### Mean nearest-neighbour distance, minimum optical phonon frequency and maximum zone-centre phonon frequency without LO shift across crystals that contain mercury

Using VASP at the PBEsol level, we have calculated the mean nearest-neighbour distance, minimum optical phonon frequency and maximum zone-centre phonon frequency without LO shift of 20 crystals that contain mercury, and the table below sets them side by side.

| crystal | structure | mean nearest-neighbour distance (Å) | min. optical phonon at Γ (cm⁻¹) | max. phonon at Γ, no LO shift (cm⁻¹) |
|---|---|---|---|---|
| Hg3Te2Se | P-3m1 | 2.93 | -36 | 115.54 |
| Zn2HgTeSe2 | P3m1 | 2.50 | 26 | 222.36 |
| Ba2Hg | I4/mmm | 3.50 | 59 | 86.30 |
| Be5HgTe6 | Cm | 2.45 | 47 | 488.56 |
| BeCd2HgSe4 | Pmm2 | 2.44 | 26 | 471.98 |
| TiHgCO | P3m1 | 1.94 | -44 | 674.35 |
| Hg3SeS2 | P3m1 | 2.57 | 21 | 271.22 |
| Cd3HgTe4 | P3m1 | 2.81 | 19 | 156.13 |
| CdHg2Te2Se | P3m1 | 2.73 | 21 | 165.37 |
| HgSnTeSe | Pmm2 | 2.84 | 32 | 121.77 |
| AuHg3 | Cu3Au type | 3.08 | 37 | 100.97 |
| Cd3Hg3Se5S | P3m1 | 2.62 | 16 | 256.63 |
| ZnHg3S4 | Amm2 | 2.44 | 20 | 300.92 |
| Zn4HgTe5 | R3m | 2.64 | 21 | 195.20 |
| Hg2TeS | I-42d | 2.63 | 21 | 252.36 |
| Au2HgSiTe4 | I-42m | 2.64 | 17 | 323.55 |
| Mg2HgSe2S | I-4m2 | 2.53 | 33 | 317.65 |
| Hg2SeS | P4/mmm | 2.77 | 38 | 192.98 |
| Cd2HgTe3 | P3m1 | 2.81 | 20 | 150.61 |
| Zn3HgTe2Se2 | Pmm2 | 2.54 | 23 | 209.59 |

In the table, Ba2Hg has the largest mean nearest-neighbour distance and TiHgCO the smallest, with values of 3.50 Å and 1.94 Å respectively. We can see a general tendency here: where the mean nearest-neighbour distance is larger, the maximum zone-centre phonon frequency without LO shift is mostly lower. The tendency does not hold for Au2HgSiTe4 and Zn2HgTeSe2. With a larger mean nearest-neighbour distance (2.64 Å against 2.50 Å), Au2HgSiTe4 still has a higher maximum zone-centre phonon frequency without LO shift (323.55 cm⁻¹ against 222.36 cm⁻¹). As we read down the table of phonon frequencies, we should keep in mind that a negative value denotes an imaginary frequency, and that this signals an unstable structure in the form considered.